### Mean nearest-neighbour distance, density, minimum direct gap and effective hole mass across crystals that contain boron

We run PBE+D3(BJ) calculations in GPAW 26.7.0 on 10 crystals that contain boron and collect their mean nearest-neighbour distance, density, minimum direct gap and effective hole mass in the table below.

```
crystal      structure  mean nearest-neighbour distance (Å)  density (g/cm³)  minimum direct gap (eV)  hole mass (mₑ)
B4PN3            P-6m2                                 1.57             2.27                     0.30             0.1
AlBBiAs            R3m                                 2.25             6.13                     0.33             0.1
B2PN             P-6m2                                 1.68             2.11                     0.44             0.1
AlB2Sb2As         P3m1                                 2.23             5.21                     1.26             0.2
BAs        zinc blende                                 2.06             5.25                     3.30             0.2
AlB5P6           P-62m                                 1.90             2.26                     0.46             0.4
B2PN              Cmm2                                 1.56             2.21                     0.90             0.5
BN         zinc blende                                 1.56             3.52                     8.87             0.5
AlBN2            P-3m1                                 1.66             2.24                     2.08             2.5
NaBH4O4         P2_1/c                                 1.17             1.96                     5.17             6.4
```

If we compare any two crystals, the one with the larger effective hole mass most often has the larger minimum direct gap as well. B2PN (Cmm2) breaks this: its effective hole mass is 0.5 mₑ against 0.2 mₑ for BAs, so it has the larger effective hole mass, yet its minimum direct gap of 0.90 eV is smaller than the 3.30 eV of BAs. If we split the table, the 4 crystals that contain phosphorus average 0.53 eV in minimum direct gap, while the rest average 3.50 eV. BN has the largest minimum direct gap in the table, 8.87 eV, and B4PN3 has the smallest, 0.30 eV.